The table below gives mean nearest-neighbour distance, formation energy and density for 18 crystals that contain tantalum, calculated with PBEsol using VASP. Unlike the other columns, the mean atomic mass does not come from the calculations but from the formula of each crystal.

```json
[
  {"crystal": "TaSi6C7 (R3m)", "mean atomic mass (u)": 31.0, "mean nearest-neighbour distance (Å)": 1.90, "formation energy (eV/atom)": -0.15, "density (g/cm³)": 4.73},
  {"crystal": "LiTaO3 (Cmcm)", "mean atomic mass (u)": 47.2, "mean nearest-neighbour distance (Å)": 1.90, "formation energy (eV/atom)": -2.60, "density (g/cm³)": 5.61},
  {"crystal": "Ta3SbSe10 (Pmm2)", "mean atomic mass (u)": 103.9, "mean nearest-neighbour distance (Å)": 2.51, "formation energy (eV/atom)": -0.23, "density (g/cm³)": 5.80},
  {"crystal": "TaNb5P6 (R3)", "mean atomic mass (u)": 69.3, "mean nearest-neighbour distance (Å)": 2.40, "formation energy (eV/atom)": -0.18, "density (g/cm³)": 6.13},
  {"crystal": "TaSbO5 (Pmma)", "mean atomic mass (u)": 54.7, "mean nearest-neighbour distance (Å)": 1.94, "formation energy (eV/atom)": -2.10, "density (g/cm³)": 6.58},
  {"crystal": "TaNb2P3 (P3m1)", "mean atomic mass (u)": 76.6, "mean nearest-neighbour distance (Å)": 2.40, "formation energy (eV/atom)": -0.16, "density (g/cm³)": 6.78},
  {"crystal": "SrTaZnO4 (I4mm)", "mean atomic mass (u)": 56.8, "mean nearest-neighbour distance (Å)": 2.00, "formation energy (eV/atom)": -2.36, "density (g/cm³)": 6.80},
  {"crystal": "BaTaTe3 (P6_3/mmc)", "mean atomic mass (u)": 140.2, "mean nearest-neighbour distance (Å)": 2.98, "formation energy (eV/atom)": -0.81, "density (g/cm³)": 7.50},
  {"crystal": "Ta2O5 (Pmmn)", "mean atomic mass (u)": 63.1, "mean nearest-neighbour distance (Å)": 1.93, "formation energy (eV/atom)": -2.90, "density (g/cm³)": 7.58},
  {"crystal": "TaV5N6 (P-62m)", "mean atomic mass (u)": 43.3, "mean nearest-neighbour distance (Å)": 2.04, "formation energy (eV/atom)": -1.28, "density (g/cm³)": 8.25},
  {"crystal": "TaV2MoGe2 (P4mm)", "mean atomic mass (u)": 87.3, "mean nearest-neighbour distance (Å)": 2.55, "formation energy (eV/atom)": -0.29, "density (g/cm³)": 9.92},
  {"crystal": "TaNbN2 (P-6)", "mean atomic mass (u)": 75.5, "mean nearest-neighbour distance (Å)": 2.07, "formation energy (eV/atom)": -1.37, "density (g/cm³)": 11.14},
  {"crystal": "Ta2Nb3N5 (Immm)", "mean atomic mass (u)": 71.1, "mean nearest-neighbour distance (Å)": 2.16, "formation energy (eV/atom)": -1.18, "density (g/cm³)": 11.21},
  {"crystal": "TaVN2 (P-3m1)", "mean atomic mass (u)": 65.0, "mean nearest-neighbour distance (Å)": 2.13, "formation energy (eV/atom)": -1.18, "density (g/cm³)": 11.25},
  {"crystal": "HfTa2NbC4 (Cm)", "mean atomic mass (u)": 85.2, "mean nearest-neighbour distance (Å)": 2.23, "formation energy (eV/atom)": -0.78, "density (g/cm³)": 12.58},
  {"crystal": "HfTaC2 (C2/m)", "mean atomic mass (u)": 95.9, "mean nearest-neighbour distance (Å)": 2.24, "formation energy (eV/atom)": -0.88, "density (g/cm³)": 13.81},
  {"crystal": "HfTa3C2 (C2/m)", "mean atomic mass (u)": 124.2, "mean nearest-neighbour distance (Å)": 2.19, "formation energy (eV/atom)": -0.64, "density (g/cm³)": 14.65},
  {"crystal": "HfTa (C2/m)", "mean atomic mass (u)": 179.7, "mean nearest-neighbour distance (Å)": 2.83, "formation energy (eV/atom)": 0.11, "density (g/cm³)": 15.36}
]
```

As a rule, the mean nearest-neighbour distance is larger where the mean atomic mass is higher. This is a tendency, not a strict law. HfTa3C2 and TaNb5P6 go against this tendency. HfTa3C2 has the higher mean atomic mass of the two (124.2 u against 69.3 u), yet its mean nearest-neighbour distance (2.19 Å) is smaller than that of TaNb5P6 (2.40 Å).